Density and lattice parameter c for crystals of space group R3m that contain tellurium

For 6 crystals of space group R3m that contain tellurium, the table lists density and lattice parameter c as calculated at the r2SCAN+SOC level in the unnamed plane-wave code.

```
crystal    density (g/cm³)  c (Å)
Cd2TeSe              5.605  21.99
Hg2TeSe              7.846  22.02
Sn4TeSeS6            4.749  18.03
Mg2TeSe              3.545  21.55
Zn2TeSe              5.463  20.41
HgZnTe2              6.813  21.99
```

Of all entries, Hg2TeSe shows the largest lattice parameter c (22.02 Å) and Sn4TeSeS6 the smallest (18.03 Å). Crystals with a larger lattice parameter c mostly have a higher density as well. The tendency does not hold for Mg2TeSe and Sn4TeSeS6. Although Mg2TeSe has the larger lattice parameter c, 21.55 Å compared with 18.03 Å, its density of 3.545 g/cm³ is lower than the 4.749 g/cm³ of Sn4TeSeS6. Although the lattice parameter c of Cd2TeSe (21.99 Å) is close to that of Hg2TeSe (22.02 Å), their values of density, 5.605 g/cm³ and 7.846 g/cm³, are well separated.